Crystals of space group R3m that contain oxygen: band gaps

Calculated with PBE in Quantum ESPRESSO 7.5, the band gaps of 7 crystals of space group R3m that contain oxygen are set out below. The geometries were taken from an earlier relaxation with PBEsol. Unlike the other values, the mean atomic mass is fixed by the formula and was not calculated.

| crystal | band gap (eV) | mean atomic mass (u) |
|---|---|---|
| Al2O3 | 4.2 | 20 |
| ZrHfPb2O6 | 3.1 | 78 |
| Na2Li2SO | 2.4 | 18 |
| NaNbO3 | 2.3 | 33 |
| ZnAlInO4 | 0.8 | 39 |
| Li2Ta3MnO8 | 0.0 | 53 |
| LiMn3Fe2O8 | 0.0 | 29 |

There is no evident connection here between mean atomic mass and band gap. Taking the 3 crystals that contain lithium separately gives a mean band gap of 0.8 eV, while the remaining crystals average 2.6 eV.